# Computed distance to the site's neighbours and maximum gap near the Fermi level for a set of titanium-doped crystals that contain oxygen

Using the unnamed code at the PBEsol level, we calculated the distance to the site's neighbours and maximum gap near the Fermi level of 7 titanium-doped crystals that contain oxygen. The results are tabulated below.

| crystal | crystal structure | defect | mean distance to neighbours (Å) | max. gap near the Fermi level (eV) |
|---|---|---|---|---|
| HfO2 | Pca2_1 | Ti-doped, cell of 24 atoms | 2.08 | 3.04 |
| WO3 | P4/nmm | Ti-doped, cell of 32 atoms | 1.90 | 1.02 |
| Zr2HfSnS2O6 | Fmm2 | Ti-doped, cell of 24 atoms | 1.88 | 1.91 |
| K2TaNbO6 | Pm | Ti-doped, cell of 40 atoms | 1.99 | 1.92 |
| YNbO4 | P2/c | Ti-doped, cell of 24 atoms | 2.32 | 3.05 |
| K3TaO8 | I-42m | Ti-doped, cell of 48 atoms | 1.99 | 2.76 |
| ZrO2 | Pca2_1 | Ti-doped, cell of 48 atoms | 2.08 | 3.00 |

As a rule, though not in every case, the maximum gap near the Fermi level is larger where the distance to the site's neighbours is larger. Compare Ti-doped WO3 with Ti-doped Zr2HfSnS2O6: the former has the larger distance to the site's neighbours, at 1.90 Å against 1.88 Å, but its maximum gap near the Fermi level of 1.02 eV is smaller than the 1.91 eV of Ti-doped Zr2HfSnS2O6.